## Crystals that contain tungsten: mean nearest-neighbour distance and density

Below are the mean nearest-neighbour distance and density for 9 crystals that contain tungsten. All values were calculated with r2SCAN+rVV10 using VASP 6.6.1.

```
crystal     structure  mean nearest-neighbour distance (Å)  density (g/cm³)
Co2Ni2WSi7        R3m                               2.3027            6.538
TiWTeSe3        P-3m1                               2.5861            7.245
NbWTe2S2        P-6m2                               2.6177            7.494
WMoTe2S2        P-6m2                               2.5745            7.688
Ba2ZnWO6        Fm-3m                               2.1359            7.741
W2Mo2Se7S        P3m1                               2.5125            7.769
ReWTe4          P-6m2                               2.7083            9.303
V2FeW         Heusler                               2.5627           10.944
TaWN              R3m                               2.1681           16.573
```

The mean nearest-neighbour distance ranges from 2.1359 Å for Ba2ZnWO6 to 2.7083 Å for ReWTe4. The density and the mean nearest-neighbour distance show no clear relation in this table.